### Computed surface energy, band gap and mean nearest-neighbour distance for films with (11-20) faces that contain oxygen

Calculations with r2SCAN, carried out in VASP, provided the surface energy, band gap and mean nearest-neighbour distance of the 11 films with (11-20) faces that contain oxygen given in the table.

```
crystal        crystal structure    film  surface energy (J/m²)  band gap (eV)  mean nearest-neighbour distance (Å)
CsClO3(11-20)                R3m   6.3 Å                    0.2          6.026                                 1.81
KClO3(11-20)                 R3m   8.6 Å                    0.2          5.932                                 1.75
KBrO3(11-20)                 R3m  11.9 Å                    0.2          4.441                                 1.89
GaSiO3(11-20)              P-31m   7.0 Å                    1.3          3.825                                 1.75
ZnSiO3(11-20)                R3m  11.0 Å                   −0.1          3.332                                 1.75
NaSbO3(11-20)                R-3   5.3 Å                    1.1          2.867                                 1.99
Al2CO(11-20)               P-6m2   3.5 Å                    1.3          2.551                                 1.89
AlInO3(11-20)                R3m  11.4 Å                    1.4          2.183                                 1.89
LaCuO2(11-20)               R-3m   9.6 Å                    0.8          2.138                                 1.93
GaInO3(11-20)                R3c   7.9 Å                    1.4          1.893                                 1.94
Cs2O(11-20)                 R-3m  12.4 Å                    0.2          1.084                                 2.72
```

Where the band gap is larger, the mean nearest-neighbour distance is mostly smaller. Counter to this tendency, the mean nearest-neighbour distance of CsClO3(11-20) (1.81 Å) is larger than that of GaSiO3(11-20) (1.75 Å), even though the band gap of CsClO3(11-20) is larger (6.026 eV vs 3.825 eV). Of the crystals listed, CsClO3(11-20) has the largest band gap (6.026 eV) and Cs2O(11-20) the smallest band gap (1.084 eV).